## Crystals that contain silver, densities of states near the Fermi level

Table of densities of states near the Fermi level, calculated with HSE06 in the unnamed plane-wave code, covering 10 crystals that contain silver. The crystal structures used here come from relaxations done with r2SCAN. Mean atomic mass comes straight from the formula, not from the calculations.

| crystal | DOS within 0.2 eV of the Fermi level (states/eV per atom) | mean atomic mass (u) |
|---|---|---|
| CrAg2O2 (P-3m1) | 0.22 | 59.95 |
| ZrAg5 (P4/mmm) | 0.47 | 105.10 |
| In3NiAg (P3m1) | 0.20 | 102.20 |
| Al3Co2Ag (P4/mmm) | 0.31 | 51.11 |
| AgSnBi (R-3m) | 0.23 | 145.19 |
| NiCuAgSn (Pmmm) | 0.29 | 87.20 |
| In3Ni2Ag (Cmmm) | 0.36 | 94.95 |
| InAg6Sn (Fm-3m) | 0.22 | 110.09 |
| In4AgAu (P4/mmm) | 0.32 | 127.35 |
| GaAgTe2 (P3m1) | 0.26 | 108.20 |

In this table the density of states near the Fermi level and the mean atomic mass show no clear relation.